Below are the calculated surface energy, band gap and mean nearest-neighbour distance of 18 films that contain indium. The calculations used PBE as implemented in GPAW.

```
crystal           crystal structure    film  surface energy (J/m²)  band gap (eV)  mean nearest-neighbour distance (Å)
AlIn2AsP2(11-20)               P3m1   4.2 Å                   0.45           1.95                                 2.44
InAs(110)               zinc blende  10.8 Å                   0.46           0.59                                 2.66
AlIn4As5(010)                    Cm   8.6 Å                   0.48           0.96                                 2.58
Al2InSb3(11-20)                P3m1   6.7 Å                   0.48           0.18                                 2.71
In2SeS2(100)                     C2  14.8 Å                   0.27           0.52                                 2.57
GaIn2As3(11-20)                P3m1  10.7 Å                   0.45           0.67                                 2.57
InN(001)                  rock salt  11.8 Å                   0.76           0.00                                 2.33
AlGaInAs3(100)                 Imm2   4.2 Å                   0.45           1.43                                 2.47
InSb2P3(11-20)                P-6m2   9.3 Å                   0.15           0.00                                 2.50
In2TeC(11-20)                   R3m   4.0 Å                   0.37           1.05                                 2.31
In5As2P3(100)                  Imm2   6.4 Å                   0.57           0.64                                 2.58
ZnInNiSb(11-20)                P3m1   4.2 Å                   0.71           0.00                                 2.52
InCuTe2(010)                   C2/m   8.3 Å                   0.28           0.00                                 2.72
In2AsP(11-20)                   R3m   8.6 Å                   0.50           1.00                                 2.58
AlIn2As2P(11-20)               P3m1   4.2 Å                   0.45           1.79                                 2.48
Li2LuIn(110)                Heusler   4.8 Å                   0.74           0.00                                 2.97
Sr2InSbN4(100)                 C2/m   5.8 Å                   1.59           0.00                                 2.29
GaInBi2(001)               P4_2/nmc   9.9 Å                   0.19           0.00                                 3.02
```

Of all the entries, Sr2InSbN4(100) reaches the highest surface energy and InSb2P3(11-20) the lowest, with 1.59 J/m² and 0.15 J/m² respectively. The band gap and the surface energy vary largely independently of one another across the table.